Here are calculated densities of states near the Fermi level for 14 crystals that contain iridium. The calculations were done with PBEsol in FLEUR. I took the mean atomic mass straight from the formula, not from the calculations.

| crystal | structure | mean atomic mass (u) | DOS within 0.2 eV of the Fermi level (states/eV per atom) |
|---|---|---|---|
| Zn4CdAu2Ir | R-3m | 120.0 | 0.23 |
| Ni3IrSi2Ge2 | Pm | 71.2 | 0.28 |
| Al3Cu2Ir | P4/mmm | 66.7 | 0.34 |
| Al2CuIr | P6_3mc | 77.4 | 0.40 |
| Al4CuIr | P4/mmm | 60.6 | 0.41 |
| Ir4SiGe | P-6m2 | 144.9 | 0.49 |
| NiIr2SiGe2 | P3m1 | 102.7 | 0.55 |
| PtIrSi | Pm | 138.5 | 0.58 |
| NbAlCoIr | P4mm | 92.8 | 0.63 |
| CuAgIr | P3m1 | 121.2 | 0.74 |
| IrRu3 | Pmm2 | 123.9 | 0.81 |
| Ir3Ru4 | R-3m | 140.1 | 0.91 |
| ZrIr2 | cubic Laves | 158.6 | 0.93 |
| CuIr2 | I4/mcm | 149.3 | 1.39 |

Density of states near the Fermi level ranges from 0.23 states/eV per atom for Zn4CdAu2Ir up to 1.39 states/eV per atom for CuIr2. I see a general tendency for a higher mean atomic mass to go with a higher density of states near the Fermi level.

One case against the trend: for Zn4CdAu2Ir the mean atomic mass is 120.0 u and the density of states near the Fermi level is 0.23 states/eV per atom, for Al4CuIr the mean atomic mass is 60.6 u and the density of states near the Fermi level is 0.41 states/eV per atom. The higher mean atomic mass here comes with the lower density of states near the Fermi level. The mean atomic mass hardly separates Zn4CdAu2Ir (120.0 u) from CuAgIr (121.2 u). The density of states near the Fermi level does: 0.23 states/eV per atom against 0.74 states/eV per atom.